Films with (0001) faces and their surface energy, mean nearest-neighbour distance and work function

Below, the table shows the surface energy, mean nearest-neighbour distance and work function of 16 films with (0001) faces, as we calculate them with PBE in GPAW 26.7.0.

```
crystal         crystal structure    film  surface energy (J/m²)  mean nearest-neighbour distance (Å)  work function (eV)
Cd(0001)                      hcp   7.9 Å                  0.201                                 3.02               3.997
Te(0001)                   P3_221   4.0 Å                  0.388                                 2.60               4.121
Ag(0001)                 P6_3/mmc  12.1 Å                  0.715                                 2.92               4.515
NaMo3Se3(0001)             P6_3/m   6.8 Å                  0.884                                 2.63               4.233
Sc(0001)                      hcp   5.2 Å                  1.191                                 3.04               3.347
Hf3Sb(0001)              P6_3/mmc   5.1 Å                  1.195                                 3.00               4.009
Ga3Ni2(0001)                P-3m1   9.9 Å                  1.348                                 2.45               4.260
Al3Ni2(0001)                P-3m1   9.8 Å                  1.677                                 2.43               4.118
Li3Al2(0001)                 R-3m   9.4 Å                  1.853                                 2.68               4.172
WSi2(0001)                 P6_222  11.1 Å                  1.904                                 2.51               4.327
Ti(0001)                      hcp  13.9 Å                  1.974                                 2.78               4.397
TaSiGe(0001)               P3_212   8.9 Å                  2.000                                 2.60               4.294
Co(0001)                 P6_3/mmc  18.2 Å                  2.095                                 2.46               4.960
FeCo2(0001)             CdI2 type   6.2 Å                  2.169                                 2.49               4.913
NbCo3(0001)              P6_3/mmc   4.1 Å                  2.557                                 2.44               4.653
Ru(0001)                      hcp  17.0 Å                  2.601                                 2.63               4.971
```

Crystals with a higher surface energy tend to have a larger work function as well. The trend breaks for Li3Al2(0001) and Ag(0001). Although the surface energy of Li3Al2(0001) is higher (1.853 J/m², compared with 0.715 J/m² for Ag(0001)), the work function of Li3Al2(0001) is smaller (4.172 eV, compared with 4.515 eV). Sc(0001) and Te(0001) also break the trend. The surface energy of Sc(0001) is higher (1.191 J/m² versus 0.388 J/m²), yet Sc(0001) has a smaller work function, 3.347 eV against 4.121 eV.